### Crystals that contain iridium: calculated density, mean nearest-neighbour distance and density of states near the Fermi level

The values in the table were obtained from PBE calculations in CP2K and cover the density, mean nearest-neighbour distance and density of states near the Fermi level of 11 crystals that contain iridium.

```
crystal              density (g/cm³)  mean nearest-neighbour distance (Å)  DOS within 0.2 eV of the Fermi level (states/eV per atom)
SrIr2 (cubic Laves)            13.52                                2.894                                                      1.053
PdIr (P4/mmm)                  16.73                                2.745                                                      1.282
IrWGe2 (Heusler)               14.44                                2.690                                                      0.620
IrMoGe (P4/nmm)                12.45                                2.605                                                      0.843
Cu2Ir (CdI2 type)              13.46                                2.599                                                      0.684
NiIrGe (P4/nmm)                13.17                                2.423                                                      0.956
CoIrSiGe (Pmm2)                10.86                                2.408                                                      0.471
NiPtIr2Si4 (Pm)                10.95                                2.392                                                      0.231
CoIrSi2 (Pmn2_1)                9.79                                2.331                                                      0.433
Lu2CoIrC2 (Pmmm)               11.53                                2.055                                                      0.538
IrWO5 (I4mm)                    6.31                                1.850                                                      0.605
```

- The largest mean nearest-neighbour distance in the table was found for SrIr2 (2.894 Å), the smallest mean nearest-neighbour distance for IrWO5 (1.850 Å).
- Across the table, the mean nearest-neighbour distance was generally larger for crystals whose density was higher.
- Against this tendency, Lu2CoIrC2 had a higher density than CoIrSiGe (11.53 g/cm³ against 10.86 g/cm³) but a mean nearest-neighbour distance that was smaller (2.055 Å against 2.408 Å).